The table below lists the surface energy, band gap, mean nearest-neighbour distance and ionisation energy of 8 films that contain tin. All values were calculated with PBEsol in the unnamed plane-wave code.

| crystal | crystal structure | film | surface energy (J/m²) | band gap (eV) | mean nearest-neighbour distance (Å) | ionisation energy (eV) |
|---|---|---|---|---|---|---|
| Si3GeSnC3(11-20) | R3m | 6.7 Å | 1.163 | 0.25 | 1.937 | 4.601 |
| SnO2(110) | Pbcn | 11.0 Å | 1.325 | 1.15 | 2.022 | 7.217 |
| BeAg2SnS4(100) | I-4 | 14.1 Å | 0.723 | 1.25 | 2.218 | 5.334 |
| GeSnSeS(11-20) | R3m | 6.0 Å | 0.418 | 0.39 | 2.480 | 4.470 |
| Mg2SnS3(010) | Immm | 5.5 Å | 0.207 | 2.02 | 2.530 | 4.890 |
| Ag2SnTe2Se(010) | Cmc2_1 | 6.7 Å | 0.185 | 0.74 | 2.642 | 5.211 |
| CdSn4Se5(110) | I4/m | 13.2 Å | 0.303 | 0.33 | 2.738 | 4.177 |
| SnSe(001) | rock salt | 8.9 Å | 0.301 | 0.18 | 2.876 | 4.081 |

Looking down the table, you will see that a higher ionisation energy mostly comes with a larger band gap, although not in every case. There are exceptions, Mg2SnS3(010) among them. Its band gap (2.02 eV) is larger than that of SnO2(110) (1.15 eV), while its ionisation energy (4.890 eV) is lower than that of SnO2(110) (7.217 eV). The 4 crystals that contain selenium have a mean band gap of 0.41 eV. The others average 1.17 eV.